## Table of surface energy, work function and mean nearest-neighbour distance for films with (10-10) faces

The surface energy, work function and mean nearest-neighbour distance of 11 films with (10-10) faces were calculated with PBE, using VASP 6.6.1, and are collected in the table.

| crystal | crystal structure | film | surface energy (J/m²) | work function (eV) | mean nearest-neighbour distance (Å) |
|---|---|---|---|---|---|
| CoRh(10-10) | NiAs type | 6.9 Å | 1.9 | 4.86 | 2.5209 |
| TiPdGe(10-10) | P-62m | 15.4 Å | 1.7 | 4.41 | 2.5718 |
| In3Ni2(10-10) | P-3m1 | 11.5 Å | 1.1 | 4.33 | 2.6175 |
| Ag(10-10) | P6_3/mmc | 10.2 Å | 0.8 | 4.31 | 2.8948 |
| V3CN2(10-10) | P-3m1 | 10.1 Å | 2.1 | 4.21 | 1.9376 |
| Al(10-10) | hcp | 9.8 Å | 0.8 | 4.12 | 2.8205 |
| ZrHf2CN2(10-10) | P-3m1 | 8.4 Å | 2.7 | 3.82 | 2.1404 |
| Lu(10-10) | hcp | 18.2 Å | 1.1 | 3.47 | 3.3697 |
| LiMg2(10-10) | R32 | 7.9 Å | 0.7 | 3.45 | 3.0490 |
| ScVC2(10-10) | R-3m | 3.5 Å | 2.2 | 3.11 | 1.9184 |
| Na2LiSn(10-10) | P6_3/mmc | 4.3 Å | 0.4 | 2.77 | 2.8972 |

The highest surface energy belongs to ZrHf2CN2(10-10) (2.7 J/m²) and the lowest to Na2LiSn(10-10) (0.4 J/m²). There is a general tendency for the mean nearest-neighbour distance to decrease as the surface energy increases.

Lu(10-10) and Ag(10-10) go against this: Lu(10-10) has the higher surface energy (1.1 J/m² against 0.8 J/m²), yet its mean nearest-neighbour distance is larger (3.3697 Å against 2.8948 Å). Averaged over the 3 crystals that contain carbon, the surface energy is 2.3 J/m², against 1.1 J/m² for the rest.